The table covers 11 crystals of four elements. Its columns give the formation energy, volume per atom and bulk modulus. Every value comes from a calculation with SevenNet-l3i5+D3(BJ) in SevenNet.

```
crystal      structure  formation energy (eV/atom)  volume per atom (Å³)  bulk modulus (GPa)
Bi2TeSeS           R3m                      -0.395                28.769                  37
Al3In3Se4S2         Cm                      -0.599                26.028                  24
Bi2Sb2Se3S3         Cm                      -0.373                25.394                  32
Zn3Bi2S2Cl8       C2/m                      -0.982                23.892                  36
Zn7HgSe2S6          Cm                      -0.722                21.070                  69
SiGe2Sn3N8          Pm                      -0.109                14.082                 110
Ba3HfTi2O9        Amm2                      -3.278                13.749                 128
HfTiPb2O6         P4mm                      -2.500                13.528                 125
AlInCu2O4        P-3m1                      -1.527                11.858                 151
YScTa2O8            C2                      -3.237                11.740                 159
Hf2SiSnO8           Pc                      -2.811                11.239                 207
```

Hf2SiSnO8 has the highest bulk modulus in the table, at 207 GPa. Al3In3Se4S2 has the lowest, at 24 GPa. In most pairs of crystals, the one with the higher bulk modulus has the smaller volume per atom. Bi2TeSeS and Bi2Sb2Se3S3 break the tendency. With 37 GPa, the bulk modulus of Bi2TeSeS is higher than the 32 GPa of Bi2Sb2Se3S3. Its volume per atom, 28.769 Å³, is larger than the 25.394 Å³ of Bi2Sb2Se3S3. 5 crystals in the table contain sulfur. Their mean bulk modulus is 40 GPa. The others average 147 GPa. The calculations cover crystals that may not all be makeable. Some exist only on paper.